# On the electron affinity, ionisation energy and minimum direct gap of films that contain indium

The table below lists the electron affinity, ionisation energy and minimum direct gap of 7 films that contain indium, as they were calculated with PBE in CP2K. The crystal structures had been relaxed beforehand with PBEsol.

```
crystal,crystal structure,film,electron affinity (eV),ionisation energy (eV),minimum direct gap (eV)
AlIn3N4(11-20),P3m1,6.9 Å,4.63,5.4,0.8
In5As3P2(110),–,"11 Å, P at the surface",4.33,5.0,0.7
InSb(001),Pa-3,7.9 Å,3.89,4.4,0.7
Ga2InAs2P(100),I-4m2,4.0 Å,3.83,5.0,1.2
GaInAs2(11-20),R3m,8.3 Å,3.74,4.8,1.1
GaInTe5(100),I-4,7.9 Å,3.50,4.8,1.3
ScInN2(100),C2/m,20.6 Å,2.59,4.2,2.0
```

As a tendency, the electron affinity decreased across the table as the minimum direct gap increased. An exception was found in AlIn3N4(11-20) and InSb(001). Although the minimum direct gap was larger for AlIn3N4(11-20) (0.8 eV) than for InSb(001) (0.7 eV), the electron affinity of AlIn3N4(11-20) was larger: 4.63 eV against 3.89 eV.